# Crystals of space group C222: band gap, density, lattice parameter b and volume per atom

The table lists the band gap, density, lattice parameter b and volume per atom of 6 crystals of space group C222, calculated with PBEsol+U in SIESTA.

| crystal | band gap (eV) | density (g/cm³) | b (Å) | volume per atom (Å³) |
|---|---|---|---|---|
| TiSi2O6 | 4.3 | 2.33 | 9.4616 | 15.8 |
| ZrSi2O6 | 5.1 | 2.62 | 9.8805 | 17.1 |
| Si2GeO6 | 4.5 | 2.85 | 8.9973 | 14.6 |
| ZrHfTi2O8 | 2.5 | 5.32 | 10.1263 | 12.8 |
| Zr2HfTiO8 | 3.1 | 5.50 | 10.4068 | 13.5 |
| ZrHf2TiO8 | 3.2 | 6.43 | 10.3288 | 13.4 |

A larger lattice parameter b generally went together with a higher density. One exception was TiSi2O6: its lattice parameter b was larger than that of Si2GeO6 (9.4616 Å against 8.9973 Å), yet its density was lower (2.33 g/cm³ against 2.85 g/cm³). Of the entries, 3 contain silicon. Their mean lattice parameter b was 9.4465 Å, compared with 10.2873 Å for the others. Zr2HfTiO8 had the largest lattice parameter b in the table (10.4068 Å), and Si2GeO6 had the smallest lattice parameter b (8.9973 Å).